Calculated Poisson's ratio, Debye temperature, Young's modulus and mean nearest-neighbour distance of crystals of two elements

The table lists the Poisson's ratio, Debye temperature, Young's modulus and mean nearest-neighbour distance of 11 crystals of two elements, calculated with MEAM in LAMMPS.

| crystal | structure | Poisson's ratio | elastic Debye temperature (K) | Young's modulus (GPa) | mean nearest-neighbour distance (Å) |
|---|---|---|---|---|---|
| CuPd3 | Cu3Au type | 0.375 | 293.0 | 138.6 | 2.69 |
| CoPt | C2/m | 0.361 | 298.4 | 191.0 | 2.62 |
| Cu6Pt | C2/m | 0.359 | 301.2 | 129.8 | 2.55 |
| NiCu6 | C2/m | 0.331 | 370.4 | 150.7 | 2.53 |
| CoCu | P4/nmm | 0.325 | 386.2 | 159.6 | 2.52 |
| CoCu | Fd-3m | 0.345 | 410.9 | 182.3 | 2.54 |
| Co2Cu | C2/m | 0.322 | 416.9 | 183.9 | 2.50 |
| CoCu | Imma | 0.326 | 419.0 | 187.7 | 2.54 |
| Co3Cu | Cu3Au type | 0.304 | 446.4 | 208.2 | 2.53 |
| FeCo | CsCl type | 0.329 | 469.5 | 220.8 | 2.48 |
| Si5C3 | P-43m | 0.261 | 773.3 | 215.5 | 2.00 |

- The highest Debye temperature in the table belongs to Si5C3 (773.3 K), the lowest to CuPd3 (293.0 K).
- Crystals with a higher Debye temperature mostly have a lower Poisson's ratio.
- Compare FeCo and Co2Cu: the Debye temperature of FeCo is higher (469.5 K against 416.9 K), while its Poisson's ratio of 0.329 is higher than the 0.322 of Co2Cu.
- The 8 crystals that contain copper have a mean Debye temperature of 380.5 K, the others one of 513.7 K.